For 11 crystals that contain oxygen, the shear modulus, volume per atom, Poisson's ratio and longitudinal speed of sound were calculated in VASP with PBEsol, and the table collects the results.

```
crystal    structure  shear modulus (GPa)  volume per atom (Å³)  Poisson's ratio  longitudinal speed of sound (km/s)
NbBiO4          Cmmm                   61                 14.01           0.3343                                5.83
LuScAl2O6      P-3m1                   99                 10.71           0.2874                                7.64
CeSnO4          R-3m                   65                 12.15           0.3495                                6.19
Mg2TiSiO6         Cm                   62                 10.82           0.2744                                7.69
K2SrNb2O7     I4/mmm                   58                 14.24           0.2634                                6.33
Sr2AlBiO6     P4/mmm                   92                 12.92           0.2286                                6.35
Ca2CuO3         Immm                   68                 12.27           0.2656                                7.04
Na2NbSbO6        R-3                   69                 11.73           0.2960                                6.88
Y3AlO6            R3                   71                 12.46           0.3003                                6.91
Cs3AgO      P6_3/mmc                    4                 38.55           0.2847                                1.71
Si3SnO8         Pmmm                  154                  8.98           0.2517                                9.55
```

A higher longitudinal speed of sound tended to go with a smaller volume per atom. This did not hold for Sr2AlBiO6 and CeSnO4. Sr2AlBiO6 had a higher longitudinal speed of sound (6.35 km/s, against 6.19 km/s for CeSnO4), and yet its volume per atom was larger: 12.92 Å³ against 12.15 Å³. The tendency also failed for Ca2CuO3 and Na2NbSbO6. Here Ca2CuO3 was the crystal with the higher longitudinal speed of sound, 7.04 km/s compared with 6.88 km/s, and still its volume per atom was larger than that of Na2NbSbO6: 12.27 Å³ against 11.73 Å³. Calculations of this kind do not tell whether every crystal here can be made. Some of them exist only on paper.